The table lists ionisation energy and electron affinity for 14 films with (110) faces. All values were calculated with LDA in VASP 6.6.1.

<table>
<tr><th>crystal</th><th>crystal structure</th><th>film</th><th>ionisation energy (eV)</th><th>electron affinity (eV)</th></tr>
<tr><td>SrO(110)</td><td>rock salt</td><td>3.6 Å</td><td>3.491</td><td>1.577</td></tr>
<tr><td>BaS(110)</td><td>rock salt</td><td>13.3 Å</td><td>4.028</td><td>2.414</td></tr>
<tr><td>Na2S(110)</td><td>antifluorite</td><td>20.3 Å</td><td>4.850</td><td>2.599</td></tr>
<tr><td>ScAlN2(110)</td><td>P4/mmm</td><td>12.8 Å</td><td>3.856</td><td>2.772</td></tr>
<tr><td>ZrO2(110)</td><td>I4_1/amd</td><td>7.0 Å</td><td>6.136</td><td>2.854</td></tr>
<tr><td>MgO(110)</td><td>–</td><td>8 Å, Mg at the surface</td><td>5.735</td><td>2.899</td></tr>
<tr><td>SnC(110)</td><td>zinc blende</td><td>8.9 Å, H-capped</td><td>4.673</td><td>2.942</td></tr>
<tr><td>AlN(110)</td><td>zinc blende</td><td>18.5 Å</td><td>5.896</td><td>3.116</td></tr>
<tr><td>InSb(110)</td><td>zinc blende</td><td>4.6 Å</td><td>4.965</td><td>3.969</td></tr>
<tr><td>InP(110)</td><td>–</td><td>12 Å, P at the surface</td><td>5.330</td><td>4.283</td></tr>
<tr><td>CdF2(110)</td><td>fluorite</td><td>5.6 Å</td><td>7.416</td><td>4.618</td></tr>
<tr><td>Ga3B2N5(110)</td><td>–</td><td>8 Å, B at the surface</td><td>6.237</td><td>4.941</td></tr>
<tr><td>SnS2(110)</td><td>I-42d</td><td>9.5 Å</td><td>6.402</td><td>5.115</td></tr>
<tr><td>CdO(110)</td><td>zinc blende</td><td>7.1 Å</td><td>6.067</td><td>5.502</td></tr>
</table>

Electron affinity and ionisation energy go together, as a rule. A larger electron affinity mostly comes with a higher ionisation energy. InSb(110) breaks the tendency. With 3.969 eV, its electron affinity is larger than the 2.854 eV of ZrO2(110). Its ionisation energy of 4.965 eV is lower than the 6.136 eV of ZrO2(110). The largest electron affinity belongs to CdO(110) (5.502 eV), and the smallest electron affinity to SrO(110) (1.577 eV).